This exercise uses 15 films with (11-20) faces. Their mean nearest-neighbour distance and band gap come from calculations with PBEsol in VASP.

```
crystal           crystal structure                    film  mean nearest-neighbour distance (Å)  band gap (eV)
WMoB4(11-20)                    R3m                   7.5 Å                                 1.90            0.0
GaAgO2(11-20)                  P3m1                   4.7 Å                                 1.92            1.1
AlGaInN3(11-20)                P3m1                   6.1 Å                                 1.98            0.0
NaTaN2(11-20)                  R-3m                   7.8 Å                                 2.12            0.8
YScC(11-20)                       –  7 Å, Sc at the surface                                 2.19            0.0
GaCuS2(11-20)                  P3m1                   7.5 Å                                 2.23            1.1
GaP(11-20)                 wurtzite                   3.8 Å                                 2.28            1.9
GaAlAs2(11-20)                    –  8 Å, As at the surface                                 2.44            1.0
AlInAs2(11-20)                 P3m1                  12.4 Å                                 2.49            1.1
Y2CoAgSb2(11-20)                R3m                   4.6 Å                                 2.59            0.2
PtRu(11-20)                 WC type                   9.6 Å                                 2.59            0.0
AlGaInSb3(11-20)               P3m1                   6.7 Å                                 2.68            0.0
MgTe(11-20)                wurtzite                   6.8 Å                                 2.74            2.7
MgSnSb2(11-20)                  R3m                   4.6 Å                                 2.74            0.8
KMgAs(11-20)                 P6_3mc                   8.9 Å                                 2.80            0.6
```

Sort the crystals by mean nearest-neighbour distance. The band gap then rises and falls without a clear trend. WMoB4(11-20) and GaAgO2(11-20) are almost alike in mean nearest-neighbour distance, with 1.90 Å and 1.92 Å. In band gap they are clearly apart, with 0.0 eV and 1.1 eV.